### Lattice parameter b, transverse speed of sound and Young's modulus in crystals of space group P2/m that contain nitrogen

This entry lists 8 crystals of space group P2/m that contain nitrogen together with their lattice parameter b, transverse speed of sound and Young's modulus, which I obtained from PBEsol calculations in VASP.

```
crystal    b (Å)  transverse speed of sound (km/s)  Young's modulus (GPa)
Sc2AlInN4  3.135                              4.86                 323.16
YScAlN3    3.175                              4.99                 308.25
YSc2AlN4   3.180                              5.37                 336.13
YScAlInN4  3.233                              4.33                 281.70
Y3Sc2AlN6  3.261                              4.79                 296.75
YScInN3    3.327                              4.14                 271.88
SrCaBrN    3.787                              2.83                  83.12
BaSrBrN    3.990                              2.15                  59.72
```

The largest lattice parameter b here belongs to BaSrBrN, at 3.990 Å. At the other end is Sc2AlInN4, with 3.135 Å. On the whole, the Young's modulus is lower where the lattice parameter b is larger. An exception I find is YSc2AlN4, whose lattice parameter b (3.180 Å) is larger than that of Sc2AlInN4 (3.135 Å) while its Young's modulus (336.13 GPa) is higher than that of Sc2AlInN4 (323.16 GPa).